## Table of shear modulus and static permittivity for crystals that contain germanium

The table below lists the shear modulus and static permittivity of 9 crystals that contain germanium, calculated with PBEsol in the unnamed code. Calculations of this kind do not tell us whether all of these crystals can be made. Some of them exist only on paper.

| crystal | structure | shear modulus (GPa) | static relative permittivity |
|---|---|---|---|
| Si7GeC8 | Pm | 181 | 11 |
| ZrGeO4 | Pmn2_1 | 106 | 23 |
| HfGeO4 | I4_1/amd | 90 | 14 |
| Si13Ge | R3 | 61 | 14 |
| Th2SiGeO8 | I-4m2 | 56 | 14 |
| Ti3GeN4O2 | P1 | 31 | 11 |
| GeO2 | I-42d | 18 | 5 |
| Ti2SiGeO8 | C2 | 17 | 5 |
| GeSn3S8 | C2 | 8 | 10 |

The highest shear modulus in the table belongs to Si7GeC8 and the lowest shear modulus to GeSn3S8. The static permittivity and the shear modulus tend to move together in this table, although not every pair of crystals follows the pattern. Si13Ge and Si7GeC8 go against this tendency. The static permittivity is 14 for Si13Ge and 11 for Si7GeC8, so it is higher for Si13Ge, but the shear modulus of Si13Ge is lower: 61 GPa compared with 181 GPa.